Calculated minimum direct gap, density and volume per atom of crystals of space group C2 that contain fluorine

We used VASP with PBEsol to calculate the minimum direct gap, density and volume per atom of 7 crystals of space group C2 that contain fluorine. The table shows the values. The column for mean atomic mass is derived from the formula alone.

```json
[
  {"crystal": "Sc2In2As3F3", "minimum direct gap (eV)": 0.167, "density (g/cm³)": 4.6, "mean atomic mass (u)": 60.1, "volume per atom (Å³)": 21.5},
  {"crystal": "Sc2In2P3F3", "minimum direct gap (eV)": 0.446, "density (g/cm³)": 3.9, "mean atomic mass (u)": 46.9, "volume per atom (Å³)": 20.0},
  {"crystal": "Y4N3F3", "minimum direct gap (eV)": 1.873, "density (g/cm³)": 4.9, "mean atomic mass (u)": 45.5, "volume per atom (Å³)": 15.4},
  {"crystal": "Sc2In2N3F3", "minimum direct gap (eV)": 1.965, "density (g/cm³)": 5.2, "mean atomic mass (u)": 41.9, "volume per atom (Å³)": 13.5},
  {"crystal": "Sc4N3F3", "minimum direct gap (eV)": 2.121, "density (g/cm³)": 3.7, "mean atomic mass (u)": 27.9, "volume per atom (Å³)": 12.7},
  {"crystal": "Ga4N3F3", "minimum direct gap (eV)": 1.364, "density (g/cm³)": 5.8, "mean atomic mass (u)": 37.8, "volume per atom (Å³)": 10.8},
  {"crystal": "Al4N3F3", "minimum direct gap (eV)": 3.167, "density (g/cm³)": 3.5, "mean atomic mass (u)": 20.7, "volume per atom (Å³)": 9.7}
]
```

Where the mean atomic mass is higher, the volume per atom is usually larger too. The tendency does not hold for Ga4N3F3 and Sc4N3F3. Although the mean atomic mass of Ga4N3F3 is higher (37.8 u against 27.9 u), its volume per atom is smaller (10.8 Å³ against 12.7 Å³). Replacing one element by the next in its group raises the volume per atom each time: Sc2In2N3F3 13.5 Å³, Sc2In2P3F3 20.0 Å³, Sc2In2As3F3 21.5 Å³.